**Table of formation energy, mean nearest-neighbour distance and density of states near the Fermi level for crystals that contain platinum**

The unnamed code was used with r2SCAN to calculate the formation energy, mean nearest-neighbour distance and density of states near the Fermi level of 7 crystals that contain platinum. The table gives the results.

```
crystal     structure  formation energy (eV/atom)  mean nearest-neighbour distance (Å)  DOS within 0.2 eV of the Fermi level (states/eV per atom)
Sr2ZnPt           R3m                     -0.6526                                2.890                                                       0.53
NbPt8          I4/mmm                     -0.4153                                2.751                                                       0.84
TiCu4Pt         F-43m                     -0.3046                                2.511                                                       0.38
Al4Ni3Pt         Cmmm                     -0.7555                                2.503                                                       0.37
PdPt3SiGe3         Pm                     -0.5135                                2.463                                                       0.25
Pt2Si3          P-3m1                     -0.3109                                2.463                                                       0.42
Ni3PtSi4           Pm                     -0.5256                                2.300                                                       0.27
```

Crystals with a higher density of states near the Fermi level mostly have a larger mean nearest-neighbour distance as well. Pt2Si3 and Al4Ni3Pt break the tendency. With 0.42 states/eV per atom, the density of states near the Fermi level of Pt2Si3 is higher than the 0.37 states/eV per atom of Al4Ni3Pt. Its mean nearest-neighbour distance, 2.463 Å, is smaller than the 2.503 Å of Al4Ni3Pt. In mean nearest-neighbour distance, Sr2ZnPt leads the table with 2.890 Å. Ni3PtSi4 comes last with 2.300 Å.